This table gathers the net spin moment per atom and volume per atom of 9 crystals that contain hafnium, all computed at the PBE level with the unnamed plane-wave code.

| crystal | structure | net moment per atom (μB) | volume per atom (Å³) |
|---|---|---|---|
| HfTa3Mn2Sb2 | Pm | 0.353 | 17.63 |
| HfV3O8 | Pm | 0.250 | 16.93 |
| HfFeGe | P-62m | 0.273 | 15.40 |
| HfCdCu2O4 | P-3m1 | 0.019 | 14.50 |
| HfRuPb2O6 | P4mm | 0.179 | 13.63 |
| HfTiTaNbO8 | P-1 | 0.153 | 12.01 |
| Zr2HfVO8 | Pmm2 | 0.083 | 11.02 |
| HfVN2 | Pmma | 0.172 | 10.42 |
| HfTiFe2H2 | Amm2 | 0.072 | 10.39 |

A larger net spin moment per atom usually goes along with a larger volume per atom, although the pattern is not strict. The trend fails for HfVN2 against HfCdCu2O4: HfVN2 leads in net spin moment per atom (0.172 μB against 0.019 μB), but its volume per atom is smaller (10.42 Å³ against 14.50 Å³). The volume per atom ranges from 10.39 Å³ for HfTiFe2H2 to 17.63 Å³ for HfTa3Mn2Sb2.